# Volume per atom, density and band gap for a set of crystals that contain nitrogen

We calculate the volume per atom, density and band gap of 12 crystals that contain nitrogen. We use revPBE and run the calculations in Quantum ESPRESSO. The table below shows the results. The column of mean atomic mass needs no calculation. The formula determines it. With revPBE, band gaps usually come out smaller than measured values.

```json
[
  {"crystal": "Hf2NbC2N (P3m1)", "volume per atom (Å³)": 12.033, "mean atomic mass (u)": 81.32, "density (g/cm³)": 11.22, "band gap (eV)": 0.0},
  {"crystal": "Hf2TiC2N (P3m1)", "volume per atom (Å³)": 11.720, "mean atomic mass (u)": 73.81, "density (g/cm³)": 10.46, "band gap (eV)": 0.0},
  {"crystal": "NbMoCN (P3m1)", "volume per atom (Å³)": 10.870, "mean atomic mass (u)": 53.72, "density (g/cm³)": 8.21, "band gap (eV)": 0.0},
  {"crystal": "TiNbCN (P3m1)", "volume per atom (Å³)": 11.027, "mean atomic mass (u)": 41.70, "density (g/cm³)": 6.28, "band gap (eV)": 0.0},
  {"crystal": "WN (WC type)", "volume per atom (Å³)": 10.441, "mean atomic mass (u)": 98.92, "density (g/cm³)": 15.73, "band gap (eV)": 0.0},
  {"crystal": "B4AsN3 (P-43m)", "volume per atom (Å³)": 7.897, "mean atomic mass (u)": 20.02, "density (g/cm³)": 4.21, "band gap (eV)": 0.6},
  {"crystal": "MoN2 (P6_3/mmc)", "volume per atom (Å³)": 9.620, "mean atomic mass (u)": 41.32, "density (g/cm³)": 7.13, "band gap (eV)": 1.1},
  {"crystal": "YAl2GaN4 (P-42m)", "volume per atom (Å³)": 12.862, "mean atomic mass (u)": 33.58, "density (g/cm³)": 4.33, "band gap (eV)": 1.8},
  {"crystal": "YAl2N3 (P3m1)", "volume per atom (Å³)": 13.200, "mean atomic mass (u)": 30.82, "density (g/cm³)": 3.88, "band gap (eV)": 2.1},
  {"crystal": "ScAl2N3 (P3m1)", "volume per atom (Å³)": 12.080, "mean atomic mass (u)": 23.49, "density (g/cm³)": 3.23, "band gap (eV)": 3.0},
  {"crystal": "MgSiN2 (I-42d)", "volume per atom (Å³)": 10.925, "mean atomic mass (u)": 20.10, "density (g/cm³)": 3.06, "band gap (eV)": 3.5},
  {"crystal": "AlN (rock salt)", "volume per atom (Å³)": 8.432, "mean atomic mass (u)": 20.49, "density (g/cm³)": 4.04, "band gap (eV)": 4.5}
]
```

Crystals with a larger band gap mostly have a lower density. ScAl2N3 has a band gap of 3.0 eV and a density of 3.23 g/cm³. AlN has a larger band gap, 4.5 eV. Its density, 4.04 g/cm³, is nonetheless higher. This pair goes against the trend.